We consider 13 crystals of space group I-42m that contain selenium. Their shear modulus, Poisson's ratio and lattice parameter c were calculated with UPET at the PET-OMat-S level and are listed below.

<table>
<tr><th>crystal</th><th>shear modulus (GPa)</th><th>Poisson's ratio</th><th>c (Å)</th></tr>
<tr><td>Ga2FeSe4</td><td>20</td><td>0.265</td><td>11.38</td></tr>
<tr><td>MgGa2Se4</td><td>19</td><td>0.266</td><td>11.87</td></tr>
<tr><td>MgAl2Se4</td><td>19</td><td>0.274</td><td>11.94</td></tr>
<tr><td>Mg2GaCuSe4</td><td>21</td><td>0.319</td><td>11.60</td></tr>
<tr><td>Mg2AlCuSe4</td><td>22</td><td>0.320</td><td>11.57</td></tr>
<tr><td>GaAgHg2Se4</td><td>16</td><td>0.344</td><td>11.93</td></tr>
<tr><td>Mg2GaAgSe4</td><td>16</td><td>0.350</td><td>11.50</td></tr>
<tr><td>MgAg2SiSe4</td><td>15</td><td>0.360</td><td>12.16</td></tr>
<tr><td>NbCu3Se4</td><td>15</td><td>0.394</td><td>11.21</td></tr>
<tr><td>HfCoCu2Se4</td><td>14</td><td>0.404</td><td>11.21</td></tr>
<tr><td>TiCoCu2Se4</td><td>12</td><td>0.415</td><td>11.13</td></tr>
<tr><td>Ca2GaAgSe4</td><td>7</td><td>0.416</td><td>12.19</td></tr>
<tr><td>Rb3SbSe4</td><td>2</td><td>0.420</td><td>13.82</td></tr>
</table>

The Poisson's ratio ranges from 0.265 for Ga2FeSe4 to 0.420 for Rb3SbSe4. On the whole, the crystals with the higher Poisson's ratio are those with the lower shear modulus. Not every pair follows this pattern. For Mg2AlCuSe4 the Poisson's ratio is 0.320 and for MgGa2Se4 it is 0.266, so Mg2AlCuSe4 has the higher Poisson's ratio, yet the shear modulus of Mg2AlCuSe4, 22 GPa, is higher than the 19 GPa of MgGa2Se4.